**Values of maximum atomic spin moments obtained for crystals of space group P-4m2**

Using Quantum ESPRESSO with PBEsol, the maximum atomic spin moments were computed for 7 crystals of space group P-4m2. The table below summarises the results. The column of mean atomic mass followed from the formula alone and was not part of the calculated results.

| crystal | mean atomic mass (u) | max. spin moment of an atom (μB) |
|---|---|---|
| KVCuN2 | 36 | 0.67 |
| Fe3Co2Ni7 | 58 | 2.79 |
| KMnCuN2 | 37 | 2.47 |
| Mn2NiCuSb2 | 79 | 3.75 |
| CsVCuN2 | 55 | 0.24 |
| Nb5VPt2 | 113 | 0.35 |
| RbVCuN2 | 46 | 0.68 |

Knowing the maximum atomic spin moment of a crystal in this table gave little indication of its mean atomic mass. The maximum atomic spin moment ranged from 0.24 μB for CsVCuN2 to 3.75 μB for Mn2NiCuSb2. The series KVCuN2 0.67 μB, RbVCuN2 0.68 μB, CsVCuN2 0.24 μB differed only in one element, taken from successive rows of the same group, yet the maximum atomic spin moment went up at some steps and down at others.